This page gathers formation energy, minimum direct gap and maximum zone-centre phonon frequency without LO shift for 11 crystals of space group P-3m1. None of these numbers are measured. They come from PBEsol calculations run in the unnamed code.

| crystal | formation energy (eV/atom) | minimum direct gap (eV) | max. phonon at Γ, no LO shift (cm⁻¹) |
|---|---|---|---|
| ScInW2O8 | -2.3058 | 3.3 | 996 |
| Hf2GeN4 | -0.8116 | 0.6 | 951 |
| Ti3SnPb2O9 | -2.3381 | 1.3 | 786 |
| Mg2TiO4 | -2.8535 | 4.4 | 757 |
| AlInCu2O4 | -1.5351 | 1.3 | 747 |
| GaInCu2O4 | -1.2162 | 1.0 | 723 |
| Hf2GeO6 | -2.6662 | 2.2 | 591 |
| LaIn2N3 | -0.3226 | 0.9 | 522 |
| Ca2CdO3 | -2.3997 | 2.7 | 490 |
| Y2S3 | -2.0579 | 1.9 | 308 |
| Mg3As2 | -0.6069 | 0.9 | 284 |

Among these crystals, Mg2TiO4 has the largest minimum direct gap (4.4 eV) and Hf2GeN4 the smallest (0.6 eV). On the whole, a larger minimum direct gap goes with a lower formation energy in this table. Expect some exceptions. An example that breaks the pattern: ScInW2O8 (minimum direct gap 3.3 eV, formation energy -2.3058 eV/atom) and Hf2GeO6 (minimum direct gap 2.2 eV, formation energy -2.6662 eV/atom). Although the minimum direct gap of ScInW2O8 is larger, its formation energy is higher.